## Films that contain zirconium: calculated mean nearest-neighbour distance, work function and surface energy

For 8 films that contain zirconium, we calculated the mean nearest-neighbour distance, work function and surface energy with LDA, using Quantum ESPRESSO, and collect the results in the following table.

```
crystal,crystal structure,film,mean nearest-neighbour distance (Å),work function (eV),surface energy (J/m²)
ZrHf2C3(001),Immm,4.9 Å,2.24,3.96,4.2
ZrHfN2(11-20),P-6m2,6.2 Å,2.11,4.02,3.0
ZrTiN(100),Pmn2_1,4.7 Å,2.00,3.64,2.7
Zr2AlC(11-20),P6_3/mmc,6.5 Å,2.27,3.22,2.2
ZrHfC2(110),P4/mmm,4.6 Å,2.18,3.29,2.1
ZrTi4N5(110),I4/mmm,4.3 Å,2.04,3.01,1.7
BaZrGe2(100),Pmn2_1,7.8 Å,2.74,3.04,0.8
ZrS(001),P4/nmm,5.4 Å,2.57,3.44,0.5
```

In most cases, a larger work function goes together with a higher surface energy. The trend does not hold for ZrS(001) and Zr2AlC(11-20). Although ZrS(001) has the larger work function of the two (3.44 eV against 3.22 eV), its surface energy is lower than that of Zr2AlC(11-20) (0.5 J/m² against 2.2 J/m²).